**Crystals that contain nickel compared by density, elastic constant C13 and elastic constant C11**

The table below lists the density, elastic constant C13 and elastic constant C11 of 9 crystals that contain nickel, all calculated with MEAM in LAMMPS.

<table>
<tr><th>crystal</th><th>density (g/cm³)</th><th>C13 (GPa)</th><th>C11 (GPa)</th></tr>
<tr><td>FeCoNi (I4mm)</td><td>8.467</td><td>148.26</td><td>345.66</td></tr>
<tr><td>FeCo4Ni3 (P3m1)</td><td>8.736</td><td>137.64</td><td>326.54</td></tr>
<tr><td>FeCo3Ni (R3m)</td><td>8.644</td><td>129.69</td><td>319.59</td></tr>
<tr><td>MnFe2Ni3 (P4/mmm)</td><td>8.202</td><td>114.84</td><td>315.88</td></tr>
<tr><td>Ni2Pd (P-3m1)</td><td>9.926</td><td>118.18</td><td>308.54</td></tr>
<tr><td>Fe2Co3Ni3 (P-4m2)</td><td>8.542</td><td>158.81</td><td>279.99</td></tr>
<tr><td>TiAl2Ni3 (P-3m1)</td><td>6.300</td><td>90.35</td><td>274.46</td></tr>
<tr><td>Fe7Ni2 (P-31m)</td><td>8.037</td><td>117.50</td><td>268.36</td></tr>
<tr><td>Al5Co4Ni (P4/m)</td><td>6.064</td><td>122.66</td><td>267.09</td></tr>
</table>

The density is highest for Ni2Pd, at 9.926 g/cm³, and lowest for Al5Co4Ni, at 6.064 g/cm³. Compare the density with the elastic constant C11: where one is higher, the other is usually higher too. Compare Ni2Pd with FeCoNi. Although Ni2Pd has the higher density of the two (9.926 g/cm³ against 8.467 g/cm³), its elastic constant C11 of 308.54 GPa is lower than the 345.66 GPa of FeCoNi.